For 11 point defects in crystals that contain oxygen, maximum gap near the Fermi level and distance to the site's neighbours were computed at the HSEsol level with the unnamed plane-wave code, as listed below.

| crystal | crystal structure | defect | max. gap near the Fermi level (eV) | mean distance to neighbours (Å) |
|---|---|---|---|---|
| BiFeO3 | R3c | Cu-doped, cell of 40 atoms | 2.077 | 1.9861 |
| WO3 | P4/nmm | V-doped, cell of 32 atoms | 2.125 | 1.8132 |
| Ca2Nb2O7 | Fd-3m | Na-doped, cell of 44 atoms | 2.256 | 2.3320 |
| YVO4 | I4_1/a | Se-doped, cell of 24 atoms | 2.415 | 2.2696 |
| LiNbO3 | R3c | 25% Cu | 2.674 | 2.3551 |
| Y2O3 | Ia-3 | Pb-doped, cell of 40 atoms | 2.773 | 2.3377 |
| ZrO2 | P2_1/c | In-doped, cell of 48 atoms | 3.384 | 2.2161 |
| Ta2O5 | Cmmm | 10% H | 3.407 | 1.8972 |
| SiO2 | Ibam | H-doped, cell of 54 atoms | 3.860 | 1.7959 |
| KZn2BBr2O3 | R32 | Cd-doped, cell of 63 atoms | 5.052 | 2.1460 |
| Y2Si2O7 | C2/m | 25% Sc | 6.636 | 2.1246 |

Distance to the site's neighbours and maximum gap near the Fermi level look unrelated across these entries. The maximum gap near the Fermi level is largest for Y2Si2O7 with 25% Sc at 6.636 eV and smallest for Cu-doped BiFeO3 at 2.077 eV.